# Computed band gap, density and mean nearest-neighbour distance for crystals that contain fluorine

Calculated with PBE in the unnamed plane-wave code, the band gap, density and mean nearest-neighbour distance of 18 crystals that contain fluorine are summarized in the following table. Only the mean atomic mass is derived from the formula, not from the calculations.

\begin{tabular}{lrrrr}
\hline
crystal & band gap (eV) & mean atomic mass (u) & density (g/cm³) & mean nearest-neighbour distance (Å) \\
\hline
K3MoF6 (Fm-3m) & 1.5 & 32.72 & 2.850 & 2.3411 \\
BaCdAsF (P4/nmm) & 1.0 & 85.92 & 5.953 & 2.7432 \\
Rb2RuF6 (P-3m1) & 0.0 & 42.89 & 4.038 & 2.1937 \\
Cs4PtIrF12 (P-3m1) & 0.0 & 63.72 & 5.196 & 2.2456 \\
Li2NbF6 (P-31m) & 0.0 & 24.53 & 3.599 & 2.0151 \\
YSc2F9 (P-3m1) & 6.4 & 29.15 & 2.674 & 2.0434 \\
MnZnF4 (P4/mmm) & 1.3 & 32.72 & 4.756 & 2.2225 \\
Ti2Pb2N3F3 (Pmmm) & 0.0 & 60.91 & 7.511 & 2.1758 \\
K2AgF4 (Cmmm) & 0.0 & 37.44 & 3.149 & 2.3100 \\
MnAlGaFeF10 (Cm) & 0.7 & 28.39 & 3.634 & 1.8762 \\
ZrNiF6 (Fm-3m) & 1.7 & 32.99 & 3.327 & 2.0166 \\
Cs3AlF6 (Fm-3m) & 6.3 & 53.97 & 4.285 & 2.2537 \\
CaIF (P6\_3/mmc) & 3.8 & 61.99 & 2.730 & 2.4901 \\
Cs3CoF6 (Fm-3m) & 0.0 & 57.17 & 4.314 & 2.3351 \\
Pb2BrClF2 (P4mm) & 3.0 & 94.62 & 7.002 & 2.7623 \\
CsHgF3 (cubic perovskite) & 0.7 & 78.10 & 6.377 & 2.5270 \\
Mn2PF (Cm) & 0.0 & 39.96 & 4.093 & 2.1486 \\
MnF2 (rutile) & 2.2 & 30.98 & 3.815 & 2.1190 \\
\hline
\end{tabular}

There is a clear tendency for the mean nearest-neighbour distance to be larger in crystals whose mean atomic mass is higher. One departure from this trend involves Ti2Pb2N3F3 and K3MoF6: although the mean atomic mass of Ti2Pb2N3F3 is higher (60.91 u versus 32.72 u), its mean nearest-neighbour distance, 2.1758 Å, is smaller than that of K3MoF6, 2.3411 Å. At 2.7623 Å, the mean nearest-neighbour distance of Pb2BrClF2 is the largest in the table. That of MnAlGaFeF10, 1.8762 Å, is the smallest.